# Results for films with (001) faces: minimum direct gap, surface energy, ionisation energy and mean nearest-neighbour distance

Below are 7 films with (001) faces with their minimum direct gap, surface energy, ionisation energy and mean nearest-neighbour distance, each calculated in the unnamed code using r2SCAN.

| crystal | crystal structure | film | minimum direct gap (eV) | surface energy (J/m²) | ionisation energy (eV) | mean nearest-neighbour distance (Å) |
|---|---|---|---|---|---|---|
| YSc2N3(001) | Cmcm | 7.0 Å | 0.764 | 1.16 | 3.4 | 2.2103 |
| Th2CeO6(001) | Immm | 17.5 Å | 1.959 | 1.38 | 4.6 | 2.3385 |
| RbF(001) | rock salt | 17.2 Å | 5.749 | 0.19 | 6.1 | 2.7891 |
| CdO(001) | P4_2/mnm | 3.6 Å | 1.661 | 0.96 | 6.1 | 2.0534 |
| Ag2SO3(001) | P2_1/c | 9.4 Å | 3.327 | 0.37 | 6.2 | 1.7613 |
| Al2Ga2GeO8(001) | C2/m | 15.2 Å | 2.159 | 1.61 | 7.0 | 1.8179 |
| CO2(001) | P4_12_12 | 12.7 Å | 6.480 | -0.52 | 9.5 | 1.3387 |

Crystals with a larger mean nearest-neighbour distance tend to have a lower ionisation energy. Not every pair follows the rule. The mean nearest-neighbour distance of RbF(001) is larger than that of YSc2N3(001), 2.7891 Å against 2.2103 Å, yet its ionisation energy, 6.1 eV, is higher than that of YSc2N3(001), 3.4 eV. The ionisation energy ranges from 3.4 eV for YSc2N3(001) to 9.5 eV for CO2(001).